I ran r2SCAN calculations in the unnamed plane-wave code for 8 point defects in crystals that contain molybdenum, and the table gives their density of states near the Fermi level and outward shift of the neighbours.

| crystal | crystal structure | defect | DOS within 0.4 eV of the Fermi level (states/eV per atom) | mean outward shift of neighbours (Å) |
|---|---|---|---|---|
| Nb3Mo13 | Pm-3m | Nb vacancy, cell of 31 atoms | 0.62 | −0.041 |
| Nb4WMo5 | P4/mmm | Nb-on-W antisite, cell of 40 atoms | 0.60 | 0.016 |
| NbMo2 | CdI2 type | Nb-on-Mo antisite, cell of 27 atoms | 0.55 | 0.023 |
| Al3Ru4Mo | I4/mmm | Ru-on-Mo antisite, cell of 32 atoms | 0.54 | 0.004 |
| HfMoN2 | P-6m2 | Hf vacancy, cell of 35 atoms | 0.47 | 0.060 |
| Al2Mo | P4/mmm | Mo vacancy, +0.75% biaxial strain in the (001) plane, cell of 47 atoms | 0.46 | −0.038 |
| ReMoTe2S2 | Imm2 | Te vacancy (next to 1 Mo and 2 Re), cell of 23 atoms | 0.37 | 0.063 |
| Al5Mo | R-3c | Mo-on-Al antisite (next to 10 Al and 2 Mo), cell of 48 atoms | 0.28 | −0.024 |

Across the table, the outward shift of the neighbours and the density of states near the Fermi level vary without a clear pattern between them. Crystals that contain aluminium (3 of them) average −0.019 Å in outward shift of the neighbours, while the others average 0.024 Å. Of the crystals in the table, the Te vacancy in ReMoTe2S2 has the largest outward shift of the neighbours, at 0.063 Å, and the Nb vacancy in Nb3Mo13 has the smallest outward shift of the neighbours, at −0.041 Å.